Crystals of space group P-3m1 that contain oxygen: computed formation energy and band gap

Listed below are the formation energy and band gap of 9 crystals of space group P-3m1 that contain oxygen. The values were calculated with VASP at the r2SCAN level.

```json
[
  {"crystal": "Ba3Ti2TaO9", "formation energy (eV/atom)": -3.407, "band gap (eV)": 0.00},
  {"crystal": "Ba3SrTa2O9", "formation energy (eV/atom)": -3.306, "band gap (eV)": 3.94},
  {"crystal": "BaSr2V3O9", "formation energy (eV/atom)": -3.032, "band gap (eV)": 0.00},
  {"crystal": "Ba3NbSn2O9", "formation energy (eV/atom)": -2.679, "band gap (eV)": 0.00},
  {"crystal": "BaSr2Sn3O9", "formation energy (eV/atom)": -2.486, "band gap (eV)": 1.94},
  {"crystal": "BaHfAs2O8", "formation energy (eV/atom)": -2.447, "band gap (eV)": 4.58},
  {"crystal": "CsMo2BiO8", "formation energy (eV/atom)": -2.072, "band gap (eV)": 3.88},
  {"crystal": "Ba2CaPb3O9", "formation energy (eV/atom)": -1.846, "band gap (eV)": 0.00},
  {"crystal": "ZnCd5O6", "formation energy (eV/atom)": -1.288, "band gap (eV)": 0.16}
]
```

A clear connection between formation energy and band gap cannot be established from these data. A close match in formation energy between BaSr2Sn3O9 (-2.486 eV/atom) and BaHfAs2O8 (-2.447 eV/atom) is not reflected in the band gap, which amounts to 1.94 eV and 4.58 eV, respectively.